Values of mean nearest-neighbour distance and density are given for 8 crystals of space group I-42m. They were obtained from PET-OMAD-S calculations run in UPET. A note on the mass column. No calculation is needed for it. It comes from the chemical formula alone.

| crystal | mean nearest-neighbour distance (Å) | mean atomic mass (u) | density (g/cm³) |
|---|---|---|---|
| Hg2GeSe4 | 2.46 | 113 | 6.77 |
| Cu2HgSnSe4 | 2.45 | 95 | 6.56 |
| B4Sb3As | 2.15 | 60 | 6.02 |
| ZnCu2SiTe4 | 2.55 | 91 | 5.80 |
| VCu3Se4 | 2.34 | 70 | 5.73 |
| AlIn3Se4 | 2.66 | 86 | 5.59 |
| GaInCu2S4 | 2.30 | 55 | 4.69 |
| Si5GeC2 | 2.06 | 30 | 3.33 |

The density and the mean atomic mass tend to rise together in this table. A crystal with a higher density will most often have a higher mean atomic mass. A few may break the pattern. Not every pair follows the trend. For B4Sb3As the density is 6.02 g/cm³ and the mean atomic mass is 60 u. For AlIn3Se4 they are 5.59 g/cm³ and 86 u. So B4Sb3As has the higher density, but its mean atomic mass is lower. The lower density of AlIn3Se4 comes from roomier packing alone. Its volume per atom is 25.52 Å³, against 16.67 Å³ for B4Sb3As. This outweighs its heavier atoms.